This table covers 11 crystals that contain germanium. The columns give elastic constant C11, formation energy and density, calculated with r2SCAN using the unnamed code.

```
crystal      structure  C11 (GPa)  formation energy (eV/atom)  density (g/cm³)
GeSn5N8            I-4      130.8                        0.19             6.48
PdSiGe           I-4m2      137.2                        0.11             6.72
Ge3Sn5           P-43m       81.3                        0.04             5.54
NiGe2         fluorite      166.1                       -0.11             7.39
Ge3SeS2          P-3m1      129.3                       -0.15             4.88
HfZn2Ge         P4/mmm      205.4                       -0.31             9.87
Mg2Ge     antifluorite      124.2                       -0.35             3.12
Mn4GeTe5          R-3m       95.9                       -0.40             6.05
TiMnIrGe         F-43m      395.4                       -0.52            11.48
SrPdGe3           I4mm      116.9                       -0.56             6.62
GeO2             I-42d       62.8                       -1.74             3.62
```

Where the elastic constant C11 is higher, the density is usually higher too. One exception involves Mg2Ge and Ge3Sn5. Of the two, Mg2Ge has the higher elastic constant C11, 124.2 GPa to 81.3 GPa. Its density, at 3.12 g/cm³, is lower than the 5.54 g/cm³ of Ge3Sn5. A further exception is Ge3SeS2 compared with Mn4GeTe5. The elastic constant C11 of Ge3SeS2 is higher: 129.3 GPa versus 95.9 GPa. Its density is still lower: 4.88 g/cm³ versus 6.05 g/cm³. The highest elastic constant C11 belongs to TiMnIrGe. The lowest belongs to GeO2.